### Table of elastic constant C44, elastic constant C33 and Debye temperature for crystals that contain indium

This page collects elastic constant C44, elastic constant C33 and Debye temperature for 14 crystals that contain indium. All values come from PBEsol calculations in VASP.

```
crystal     structure  C44 (GPa)  C33 (GPa)  elastic Debye temperature (K)
LiInSe2          P3m1          8       41.5                          180.5
Ca2InAgSe4      I-42m          3       48.7                          110.4
InNiSb2         P-4m2          4       51.4                          121.5
InAuTe2         I-42d         23       62.9                          156.6
In2BSb3         I-4m2         29       86.6                          211.1
In4AsP3         P-4m2         41       90.0                          278.8
Al2Ga2InP5      I-4m2         58      122.7                          421.0
Ga4InSbAs4        R3m         31      123.2                          282.7
Al2Ga3InP6      P-4m2         59      124.2                          422.5
InCu2Ag         P-3m1         43      181.1                          226.7
ScInN2            R3m         35      228.1                          402.5
InAu2          I4/mmm         22      236.9                          142.9
Al2GaIn3N6       P3m1         59      306.7                          493.3
Ga3In2N5          R3m         59      336.9                          475.5
```

- Al2GaIn3N6 shows the highest Debye temperature in the table, at 493.3 K, while Ca2InAgSe4 has the lowest, at 110.4 K.
- As a rule, where the elastic constant C44 is higher, the Debye temperature is higher too.
- Compare InCu2Ag with Ga4InSbAs4: InCu2Ag has the higher elastic constant C44, 43 GPa against 31 GPa, while its Debye temperature of 226.7 K is lower than the 282.7 K of Ga4InSbAs4.

Calculations of this kind do not show whether all of these crystals can be made, and some of them exist only on paper.